Crystals that contain silicon: calculated mean nearest-neighbour distance and density

We calculate the mean nearest-neighbour distance and density of 13 crystals that contain silicon with CHGNet 0.3.0 in the chgnet package, and the table below gives the results. We add the mean atomic mass from the formula. It is not a result of the calculations.

\begin{tabular}{lrrr}
\hline
crystal & mean atomic mass (u) & mean nearest-neighbour distance (Å) & density (g/cm³) \\
\hline
NbReSi (P-62m) & 102.4 & 2.5526 & 11.19 \\
ErNi2Si2 (I4/mmm) & 68.2 & 2.4430 & 7.69 \\
Ni2PdPtSi4 (Pm) & 66.4 & 2.3280 & 8.07 \\
Li2SiPb (P6\_3/mmc) & 62.3 & 2.7290 & 4.82 \\
SiGe (P-3m1) & 50.4 & 2.4144 & 3.80 \\
Si3Ge (P2/m) & 39.2 & 2.3808 & 3.06 \\
ZnCdSiO4 (Pmc2\_1) & 38.6 & 1.9217 & 6.21 \\
CoNiSi4 (P4/mmm) & 38.3 & 2.3206 & 4.87 \\
CaSi2 (I4\_1/amd) & 32.1 & 2.6241 & 2.56 \\
Si7C (R3) & 26.1 & 2.0796 & 2.70 \\
Ca2SiO4 (Pnma) & 24.6 & 1.8464 & 2.89 \\
SiC (NiAs type) & 20.0 & 2.0345 & 3.96 \\
SiO2 (I4\_1/amd) & 20.0 & 1.7816 & 3.83 \\
\hline
\end{tabular}

The mean atomic mass tends to rise with the mean nearest-neighbour distance: where the mean nearest-neighbour distance is larger, the mean atomic mass is mostly higher too. The tendency does not hold for CaSi2 and Ni2PdPtSi4. Although CaSi2 has the larger mean nearest-neighbour distance of the two, 2.6241 Å against 2.3280 Å, its mean atomic mass of 32.1 u is lower than the 66.4 u of Ni2PdPtSi4.